## Results for crystals that contain germanium: volume per atom and density

The following 12 crystals that contain germanium are shown with volume per atom and density. The calculations used SevenNet-0 and were run in SevenNet 0.13.0. The mean atomic mass is fixed by the formula. It is not an output of the calculations.

| crystal | structure | volume per atom (Å³) | density (g/cm³) | mean atomic mass (u) |
|---|---|---|---|---|
| Si9Ge2C | P3m1 | 19.27 | 2.95 | 34 |
| Zn2CuGeO4 | R3m | 12.50 | 5.50 | 41 |
| PdGe | CsCl type | 16.01 | 9.28 | 90 |
| W3MoSi7Ge | Imm2 | 13.90 | 9.12 | 76 |
| Si2GeSn3O12 | P2 | 16.74 | 3.73 | 38 |
| NiPtGe3 | P3m1 | 16.44 | 9.53 | 94 |
| Ni4SiGe | P-6m2 | 11.41 | 8.14 | 56 |
| Lu2Ge2O5 | P-3m1 | 16.29 | 6.52 | 64 |
| ZrHf2GeO8 | Amm2 | 11.39 | 7.88 | 54 |
| SiGe2SnO8 | P-1 | 9.96 | 5.84 | 35 |
| Si4GeSnC2 | Pm | 16.15 | 4.21 | 41 |
| Rh2SiGe | Pmc2_1 | 14.72 | 8.65 | 77 |

At 9.53 g/cm³, the density of NiPtGe3 is the highest here. The density of Si9Ge2C, 2.95 g/cm³, is the lowest. Most pairs of crystals follow one pattern. The one with the higher density also has the higher mean atomic mass. One exception is SiGe2SnO8 against Si4GeSnC2. SiGe2SnO8 has the higher density (5.84 g/cm³ against 4.21 g/cm³), but its mean atomic mass is lower: 35 u against 41 u. The lower density of Si4GeSnC2 comes from the room its atoms take. Its volume per atom is 16.15 Å³, against 9.96 Å³ for SiGe2SnO8. This outweighs the heavier atoms of Si4GeSnC2. Density is mean atomic mass divided by volume per atom.